# Data set on crystals of two elements, with minimum direct gaps

Listed are 10 crystals of two elements with their minimum direct gaps, as calculated in PySCF with HSE06. Before these calculations, the structures had been relaxed with r2SCAN. The mean atomic mass came from the formula, not from the calculations.

```
crystal	structure	minimum direct gap (eV)	mean atomic mass (u)
AlSb	wurtzite	1.543	74
TlSe	I4/mcm	0.914	142
CaS	rock salt	4.531	36
GeC	P6_3mc	4.402	42
Cs3Bi	Fm-3m	1.160	152
CdS	zinc blende	1.801	72
SnS	Pnma	1.778	75
GaSb	wurtzite	0.569	96
CaTe	rock salt	3.625	84
Si3Ge	P-4m2	1.513	39
```

Of the crystals listed, CaS had the largest minimum direct gap, 4.531 eV, and GaSb the smallest minimum direct gap, 0.569 eV. A tendency showed between minimum direct gap and mean atomic mass: as one rose, the other mostly fell. CaTe and Si3Ge did not fit the tendency. CaTe had the larger minimum direct gap, 3.625 eV against 1.513 eV, and still the higher mean atomic mass, 84 u against 39 u. Likewise, Cs3Bi had a larger minimum direct gap than GaSb (1.160 eV against 0.569 eV), while the mean atomic mass of Cs3Bi (152 u) was higher than that of GaSb (96 u).